**Crystals with the half-Heusler structure that contain antimony and their calculated maximum zone-centre phonon frequency without LO shift, band gap and minimum optical phonon frequency**

Below are calculated values of the maximum zone-centre phonon frequency without LO shift, band gap and minimum optical phonon frequency for 10 crystals with the half-Heusler structure that contain antimony, obtained with LDA in GPAW.

| crystal | max. phonon at Γ, no LO shift (cm⁻¹) | band gap (eV) | min. optical phonon at Γ (cm⁻¹) |
|---|---|---|---|
| MgAuSb | 203 | 0.0 | 128.9 |
| LiZnSb | 303 | 0.8 | 159.5 |
| ZrRuSb | 189 | 0.0 | 165.1 |
| TaRuSb | 239 | 0.6 | 165.4 |
| LuNiSb | 203 | 0.2 | 167.1 |
| MgCuSb | 224 | 0.0 | 171.8 |
| TaFeSb | 284 | 0.9 | 188.9 |
| NbRuSb | 237 | 0.3 | 191.8 |
| TiIrSb | 234 | 0.8 | 197.6 |
| TiRhSb | 239 | 0.7 | 212.0 |

There is a general tendency for the band gap to be larger where the maximum zone-centre phonon frequency without LO shift is higher. TaRuSb and TiIrSb run against this tendency. Although the maximum zone-centre phonon frequency without LO shift of TaRuSb is higher, 239 cm⁻¹ as against 234 cm⁻¹, its band gap (0.6 eV) is smaller than that of TiIrSb (0.8 eV). Although the maximum zone-centre phonon frequency without LO shift is almost identical for NbRuSb (237 cm⁻¹) and TiRhSb (239 cm⁻¹), the band gap is 0.3 eV for the former and 0.7 eV for the latter.